This table lists the density of states near the Fermi level and defect formation energy of 15 point defects in crystals that contain thorium. All values were calculated with r2SCAN in VASP.

| crystal | crystal structure | defect | DOS within 0.4 eV of the Fermi level (states/eV per atom) | defect formation energy (eV) |
|---|---|---|---|---|
| ThOsSi3 | I4mm | Th-on-Os antisite, cell of 25 atoms | 0.471 | 6.2 |
| ThAl8Pd4 | I4/mmm | Th-on-Pd antisite, cell of 26 atoms | 0.351 | 4.9 |
| ThGaRh | P-62m | Th-on-Rh antisite (next to 3 Ga and 6 Th), cell of 27 atoms | 0.643 | 4.7 |
| ThRhSi3 | I4mm | Si-on-Rh antisite, cell of 25 atoms | 0.426 | 4.3 |
| ThRu2B2 | Fddd | Th vacancy, cell of 29 atoms | 0.344 | 4.2 |
| ThSbTe | P4/nmm | Te-on-Th antisite, cell of 24 atoms | 0.400 | 3.8 |
| ThSc3As4 | Pm-3m | As vacancy (next to 4 Sc and 2 Th), cell of 31 atoms | 0.347 | 3.7 |
| ThCu2Si2 | I4/mmm | Cu interstitial, cell of 26 atoms | 0.288 | 3.3 |
| ThSi | P6_3/mmc | Si vacancy, cell of 31 atoms | 0.397 | 2.0 |
| Th3HfPd12 | P-3m1 | H interstitial, cell of 33 atoms | 0.229 | 0.7 |
| ThPd3 | P6_3/mmc | H interstitial, cell of 33 atoms | 0.210 | 0.3 |
| Th3Y | Cu3Au type | Th-on-Y antisite, cell of 32 atoms | 1.496 | 0.0 |
| ThAgPO | P4/nmm | F interstitial, cell of 33 atoms | 0.211 | -1.5 |
| ThNi2 | cubic Laves | Th vacancy, cell of 23 atoms | 0.709 | -1.6 |
| ThPt2 | cubic Laves | Th vacancy, cell of 23 atoms | 0.534 | -3.5 |

There is no clear link between the defect formation energy and the density of states near the Fermi level here. The highest defect formation energy belongs to the Th-on-Os antisite in ThOsSi3 (6.2 eV). The lowest defect formation energy belongs to the Th vacancy in ThPt2 (-3.5 eV). Among the crystals that contain silicon, 4 in all, the mean defect formation energy is 4.0 eV. Among the others it is 1.4 eV.

The defect energies are for neutral defects, with atoms exchanged with the pure elements.